**Calculated volume per atom, formation energy and density for crystals of three elements**

Calculated data: volume per atom, formation energy and density of 11 crystals of three elements. Method: PBE. Program: SIESTA 5.4.2. Mean atomic mass comes from the formula alone, not from the calculations.

| crystal | structure | mean atomic mass (u) | volume per atom (Å³) | formation energy (eV/atom) | density (g/cm³) |
|---|---|---|---|---|---|
| KTaO3 | cubic perovskite | 53.61 | 13.0 | −2.733 | 6.85 |
| Hf5NbN6 | P-3m1 | 89.12 | 11.6 | −1.783 | 12.71 |
| ZrTaN2 | P-6m2 | 75.05 | 11.4 | −1.581 | 10.89 |
| MgCdSe2 | R-3m | 73.66 | 22.5 | −0.894 | 5.43 |
| ZnIn2Se4 | I-42m | 87.27 | 28.7 | −0.616 | 5.05 |
| Ba3Mg2Bi3 | P-4m2 | 135.94 | 39.8 | −0.554 | 5.68 |
| BaInAg2 | R-3m | 116.97 | 29.5 | −0.299 | 6.59 |
| W2Si3Ge | Aem2 | 87.43 | 14.2 | −0.192 | 10.22 |
| V2Co3Cu3 | C2/m | 58.67 | 11.6 | 0.011 | 8.43 |
| FeSiAs | half-Heusler | 52.95 | 14.6 | 0.025 | 6.03 |
| MgZn2Hg | Heusler | 88.91 | 17.6 | 0.026 | 8.40 |

There is a tendency here. Crystals with a larger volume per atom usually have a lower density. Compare Ba3Mg2Bi3 with ZnIn2Se4. Ba3Mg2Bi3 has the larger volume per atom (39.8 Å³ against 28.7 Å³), but its density is higher (5.68 g/cm³ against 5.05 g/cm³). Ba3Mg2Bi3 is denser than ZnIn2Se4 although it has the larger volume per atom. The reason is the heavier atoms of Ba3Mg2Bi3: 135.94 u on average against 87.27 u. Ba3Mg2Bi3 has the largest volume per atom in the table, 39.8 Å³. ZrTaN2 has the smallest volume per atom, 11.4 Å³.